# Table of maximum zone-centre phonon frequency without LO shift and basal-plane product of resistivity and mean free path for crystals of three elements

This table collects calculated maximum zone-centre phonon frequency without LO shift and basal-plane product of resistivity and mean free path for 11 crystals of three elements. The method throughout is PBEsol, and the program is Quantum ESPRESSO.

```
crystal            max. phonon at Γ, no LO shift (cm⁻¹)  basal-plane product of resistivity and mean free path (×10⁻¹⁶ Ω m²)
Ti2CuAg (P4/mmm)                                    234                                                                  5.3
TiAlAg2 (P4mm)                                      305                                                                 10.9
TiAlPt2 (P4mm)                                      314                                                                 23.8
LaNi2P2 (I4/mmm)                                    329                                                                 16.7
LaNi2Si2 (I4/mmm)                                   340                                                                 12.1
CoPtSi2 (P4/mmm)                                    393                                                                  6.9
LaRu2Si2 (I4/mmm)                                   398                                                                 23.4
Ti2AsC (R-3m)                                       601                                                                  7.6
HfNbC2 (P4/mmm)                                     637                                                                 10.4
HfTaC2 (P-3m1)                                      645                                                                 12.4
TiVN (P4/nmm)                                       647                                                                  9.4
```

In this table the maximum zone-centre phonon frequency without LO shift and the basal-plane product of resistivity and mean free path show no clear relation to each other. Among these crystals the basal-plane product of resistivity and mean free path is largest for TiAlPt2 and smallest for Ti2CuAg, with values of 23.8 ×10⁻¹⁶ Ω m² and 5.3 ×10⁻¹⁶ Ω m².

The maximum zone-centre phonon frequency without LO shift hardly differs between CoPtSi2 and LaRu2Si2, at 393 cm⁻¹ and 398 cm⁻¹. Their basal-plane products of resistivity and mean free path, 6.9 ×10⁻¹⁶ Ω m² and 23.4 ×10⁻¹⁶ Ω m², differ clearly. For the 3 crystals that contain lanthanum, the mean basal-plane product of resistivity and mean free path comes to 17.4 ×10⁻¹⁶ Ω m². The remaining crystals give a mean of 10.8 ×10⁻¹⁶ Ω m².